**Calculated values for crystals that contain palladium, degree of spin polarisation near the Fermi level, maximum atomic spin moment and density of states near the Fermi level**

Using AM05 in VASP, we computed the degree of spin polarisation near the Fermi level, maximum atomic spin moment and density of states near the Fermi level of 11 crystals that contain palladium. The table summarizes what came out. Structural relaxation was done separately, with PBE, ahead of the calculations reported here. Unlike the other columns, the mean atomic mass needs no calculation, since the formula alone determines it.

| crystal | structure | degree of spin polarisation (%) | mean atomic mass (u) | max. spin moment of an atom (μB) | DOS within 0.2 eV of the Fermi level (states/eV per atom) |
|---|---|---|---|---|---|
| Fe2Co2NiPd | P4/mmm | 70.1 | 65.8 | 2.735 | 0.984 |
| Fe3Pd | Cu3Au type | 74.7 | 68.5 | 2.732 | 1.151 |
| Fe2CoPd | P4/mmm | 60.9 | 69.3 | 2.862 | 0.754 |
| Mn2ZnPd | P4/mmm | 42.9 | 70.4 | 3.599 | 0.655 |
| Ni3Pd | P4/mmm | 78.4 | 70.6 | 0.709 | 1.817 |
| Ni2Pd | Immm | 82.2 | 74.6 | 0.748 | 1.748 |
| MnPd | R-3m | 55.4 | 80.7 | 3.773 | 0.735 |
| FePd | R-3m | 69.4 | 81.1 | 2.897 | 0.936 |
| NiPd | C2/m | 79.1 | 82.6 | 0.811 | 1.650 |
| CoPd | C2/m | 78.4 | 82.7 | 1.913 | 1.226 |
| PdRuGe | P4/nmm | 1.3 | 93.4 | 0.286 | 1.280 |

The table shows a positive tendency between density of states near the Fermi level and degree of spin polarisation near the Fermi level. A higher density of states near the Fermi level mostly comes with a higher degree of spin polarisation near the Fermi level. PdRuGe and FePd go against this tendency. The density of states near the Fermi level of PdRuGe (1.280 states/eV per atom) is higher than that of FePd (0.936 states/eV per atom), yet its degree of spin polarisation near the Fermi level (1.3 %) is lower than the degree of spin polarisation near the Fermi level of FePd (69.4 %).

Splitting the table by whether the crystals contain nickel gives a mean degree of spin polarisation near the Fermi level of 77.5 % for those 4 crystals and 54.7 % for the rest. The degree of spin polarisation near the Fermi level spans a range from 1.3 % for PdRuGe up to 82.2 % for Ni2Pd.